Density of states near the Fermi level and maximum shift of a host atom for a set of arsenic interstitials

Calculations with r2SCAN in the unnamed code give the density of states near the Fermi level and maximum shift of a host atom for each of the 8 arsenic interstitials in the table.

| crystal | crystal structure | defect | DOS within 0.4 eV of the Fermi level (states/eV per atom) | max. shift of a host atom (Å) |
|---|---|---|---|---|
| CuAsS | Pnma | As interstitial, cell of 25 atoms | 0.13 | 0.783 |
| Nb8As3P5 | Cm | As interstitial, cell of 33 atoms | 0.38 | 1.931 |
| In7Sb2As5 | Immm | As interstitial, cell of 29 atoms | 0.34 | 2.355 |
| Ga6InSb5As2 | R3m | As interstitial, cell of 43 atoms | 0.10 | 1.537 |
| GaB6As | C2 | As interstitial, cell of 33 atoms | 0.13 | 1.948 |
| ZrPdAs | P-62m | As interstitial, cell of 28 atoms | 0.44 | 1.239 |
| In6Sb2As3P | P3m1 | As interstitial, cell of 37 atoms | 0.35 | 0.747 |
| Ti4As3 | I-43d | As interstitial, cell of 29 atoms | 0.70 | 0.838 |

No crystal in the table has a maximum shift of a host atom above that of the As interstitial in In7Sb2As5, which is 2.355 Å, and none has one below that of the As interstitial in In6Sb2As3P, which is 0.747 Å. Sorting the crystals by maximum shift of a host atom leaves the density of states near the Fermi level without any clear order, so the two appear unrelated in this set. The As interstitial in Nb8As3P5 and the As interstitial in GaB6As have nearly the same maximum shift of a host atom (1.931 Å and 1.948 Å), but clearly different values of density of states near the Fermi level: 0.38 states/eV per atom and 0.13 states/eV per atom.